Crystals with the cubic Laves structure: densities of states near the Fermi level

The calculations cover 6 crystals with the cubic Laves structure. They were run with PBE in FLEUR. The table collects the resulting densities of states near the Fermi level. Note the difference in origin: the mean atomic mass is set by the formula, while the other values are calculated.

| crystal | mean atomic mass (u) | DOS within 0.2 eV of the Fermi level (states/eV per atom) |
|---|---|---|
| Fe2Ni | 56.79 | 0.82 |
| SrZn2 | 72.79 | 0.72 |
| HfW2 | 182.06 | 0.44 |
| TaCo2 | 99.61 | 1.41 |
| SrPd2 | 100.15 | 0.46 |
| Co2Mo | 71.27 | 1.53 |

Co2Mo has the highest density of states near the Fermi level here, 1.53 states/eV per atom. HfW2 has the lowest, 0.44 states/eV per atom. A higher mean atomic mass usually means a lower density of states near the Fermi level in this table. The link is a tendency, not an exact one. TaCo2 and Fe2Ni do not fit the tendency. TaCo2 has a higher mean atomic mass (99.61 u, against 56.79 u for Fe2Ni). Its density of states near the Fermi level is higher all the same (1.41 states/eV per atom, against 0.82 states/eV per atom).